The table lists the band gap and effective electron mass of 7 crystals of space group R3m, which we calculate with LDA in VASP. A relaxation with PBE+D3(BJ) provides the crystal structures for these calculations. We add the mean atomic mass from the formula. It is not a result of the calculations.

| crystal | band gap (eV) | mean atomic mass (u) | electron mass (mₑ) |
|---|---|---|---|
| Ta2WMoO11 | 2.61 | 55 | 0.68 |
| NaBiAsBr | 0.75 | 97 | 0.33 |
| CuHClF | 1.00 | 30 | 0.34 |
| ZnPbTeSe | 0.47 | 120 | 0.27 |
| MoTeSe | 0.53 | 101 | 0.52 |
| LuTlAsCl | 1.63 | 122 | 0.71 |
| MoSe2 | 0.67 | 85 | 0.54 |

ZnPbTeSe gives the smallest effective electron mass we find in this table, 0.27 mₑ, while LuTlAsCl gives the largest effective electron mass, 0.71 mₑ. The effective electron mass tends to rise with the band gap: where the band gap is larger, the effective electron mass is mostly larger too. NaBiAsBr and MoTeSe go against this tendency: NaBiAsBr has the larger band gap (0.75 eV against 0.53 eV), yet its effective electron mass is smaller, 0.33 mₑ against 0.52 mₑ. For the remaining crystals the mean effective electron mass is 0.41 mₑ, while for the 3 that contain molybdenum it is 0.58 mₑ.